This table gives calculated shear modulus, transverse speed of sound, density and Poisson's ratio of 10 crystals of two elements. The calculations were done with PET-OMat-S in UPET 0.3.1.

| crystal | shear modulus (GPa) | transverse speed of sound (km/s) | density (g/cm³) | Poisson's ratio |
|---|---|---|---|---|
| Mg3In (Cu3Au type) | 15.6 | 2.123 | 3.45 | 0.31 |
| ThBi2 (P4/nmm) | 24.2 | 1.481 | 11.05 | 0.33 |
| LuHg (CsCl type) | 29.9 | 1.524 | 12.87 | 0.31 |
| Fe2Te3 (P-31c) | 38.7 | 2.201 | 7.98 | 0.28 |
| Pt2B (Pnnm) | 51.8 | 1.762 | 16.67 | 0.39 |
| TiMo3 (Cmmm) | 73.0 | 2.884 | 8.78 | 0.34 |
| SrB6 (Pm-3m) | 114.8 | 5.786 | 3.43 | 0.19 |
| TiOs (CsCl type) | 132.7 | 3.156 | 13.32 | 0.27 |
| BP (zinc blende) | 149.4 | 7.111 | 2.95 | 0.13 |
| SiC3 (Imm2) | 217.8 | 8.166 | 3.26 | 0.17 |

- Poisson's ratio and density mostly change together, with higher Poisson's ratios going along with higher densities.
- Compare TiMo3 and TiOs. With 0.34, the Poisson's ratio of TiMo3 is higher than the 0.27 of TiOs, yet its density, 8.78 g/cm³, is lower than 13.32 g/cm³.
- At 16.67 g/cm³, the density of Pt2B is the highest in the table. At 2.95 g/cm³, that of BP is the lowest.